This file covers 12 crystals of space group P4/mmm. Their bulk modulus, elastic constant C13 and elastic constant C44 are results of calculations with MACE-MPA-0+D3(BJ) in MACE, not measured values.

| crystal | bulk modulus (GPa) | C13 (GPa) | C44 (GPa) |
|---|---|---|---|
| CsRbPb2Br6 | 21 | 8 | 3.7 |
| K4NiPtH4 | 17 | 8 | 6.9 |
| CsZr2BiO6 | 156 | 95 | 13.6 |
| BaSrSeO | 48 | 15 | 20.9 |
| BaTiSO2 | 122 | 50 | 54.1 |
| Ba2ZrPbO6 | 132 | 73 | 61.9 |
| BaCaSn2O6 | 149 | 79 | 71.2 |
| BaTiAl2O6 | 183 | 101 | 77.1 |
| BaSr2Hf3O9 | 168 | 82 | 85.9 |
| Sr2HfTiO6 | 175 | 90 | 94.0 |
| CaHfAl2O6 | 200 | 114 | 127.8 |
| CaZrAl2O6 | 200 | 110 | 140.3 |

The mean elastic constant C13 is 108 GPa for the 3 crystals that contain aluminium and 56 GPa for the rest of the table. Across the table, the elastic constant C13 mostly rises with the bulk modulus, though not in every case. One case that departs from this is BaSr2Hf3O9, whose bulk modulus of 168 GPa exceeds the 156 GPa of CsZr2BiO6, while its elastic constant C13 of 82 GPa is lower than the 95 GPa of CsZr2BiO6.